Computed elastic constant C33, Young's modulus and minimum optical phonon frequency of selected crystals that contain silver

Using PET-OMat-S as implemented in UPET, the elastic constant C33, Young's modulus and minimum optical phonon frequency of 12 crystals that contain silver were calculated. The results are shown below.

| crystal | structure | C33 (GPa) | Young's modulus (GPa) | min. optical phonon at Γ (cm⁻¹) |
|---|---|---|---|---|
| AlAgO2 | R-3m | 430.8 | 175.02 | 104.49 |
| Al3FeNi3Ag | P4mm | 175.8 | 163.96 | 95.17 |
| Co3Ag3Sn2 | R-3m | 164.9 | 68.70 | 58.28 |
| HfTiAg | I4mm | 142.1 | 115.73 | 102.75 |
| NiCu4Ag2 | I4mm | 131.3 | 83.38 | 71.02 |
| Cd3Cu7Ag2 | P-4m2 | 124.6 | 79.73 | 56.15 |
| MgAgP | P-62m | 122.5 | 52.39 | 38.59 |
| Cd3CoAgAu3 | P4mm | 118.6 | 67.98 | 59.70 |
| Al4AgPd | P4/mmm | 112.4 | 98.45 | 49.66 |
| Ag2AuPdSn2 | P4/nmm | 105.7 | 41.14 | 16.19 |
| CuAgSn2 | P-3m1 | 87.7 | 47.46 | 77.55 |
| LiIn2AgTe4 | I-4 | 37.1 | 27.30 | 31.80 |

The elastic constant C33 ranges from 37.1 GPa for LiIn2AgTe4 to 430.8 GPa for AlAgO2. Crystals with a higher Young's modulus mostly also have a higher elastic constant C33. Not every pair follows the pattern. For Al4AgPd and Co3Ag3Sn2, the Young's moduli are 98.45 GPa and 68.70 GPa, so Al4AgPd has the higher Young's modulus, yet the elastic constants C33 are 112.4 GPa and 164.9 GPa, and the elastic constant C33 of Al4AgPd is the lower one. For the 3 crystals in the table that contain aluminium, the mean elastic constant C33 comes to 239.7 GPa. The remaining crystals have a mean of 114.9 GPa. These results do not establish that every crystal listed can be made. Some of them are known only from calculations.